Listed are 11 crystals of two elements and their Debye temperature, density and longitudinal speed of sound. The calculations used r2SCAN+D4 and were carried out in the unnamed code. Unlike the other columns, the mean atomic mass needs no calculation. The formula fixes it.

\begin{tabular}{lrrrr}
\hline
crystal & elastic Debye temperature (K) & mean atomic mass (u) & density (g/cm³) & longitudinal speed of sound (km/s) \\
\hline
BAs (zinc blende) & 705 & 42.9 & 5.258 & 7.916 \\
AlAs (zinc blende) & 407 & 51.0 & 3.734 & 6.077 \\
ZnF2 (Pbcn) & 396 & 34.5 & 5.088 & 5.594 \\
MgS2 (R-3m) & 352 & 29.5 & 2.415 & 6.155 \\
GaAs (zinc blende) & 352 & 72.3 & 5.345 & 5.105 \\
InAs (zinc blende) & 249 & 94.9 & 5.588 & 4.191 \\
BaS2 (C2/c) & 211 & 67.2 & 3.791 & 3.920 \\
HgF2 (fluorite) & 201 & 79.5 & 9.347 & 3.780 \\
CuBr (zinc blende) & 171 & 71.7 & 5.347 & 3.531 \\
Bi5Sb3 (R3m) & 152 & 176.3 & 8.560 & 2.656 \\
AgBr (zinc blende) & 62 & 93.9 & 5.205 & 2.638 \\
\hline
\end{tabular}

Among these crystals, BAs has the highest Debye temperature (705 K) and AgBr the lowest Debye temperature (62 K). There is a broad trend in the table. A higher Debye temperature tends to go with a higher longitudinal speed of sound, though not in every case. Not every crystal fits. ZnF2 has the higher Debye temperature (396 K, against 352 K for MgS2) but the lower longitudinal speed of sound (5.594 km/s, against 6.155 km/s). Splitting the table helps here. The 4 crystals that contain arsenic have a mean Debye temperature of 428 K, the others one of 221 K.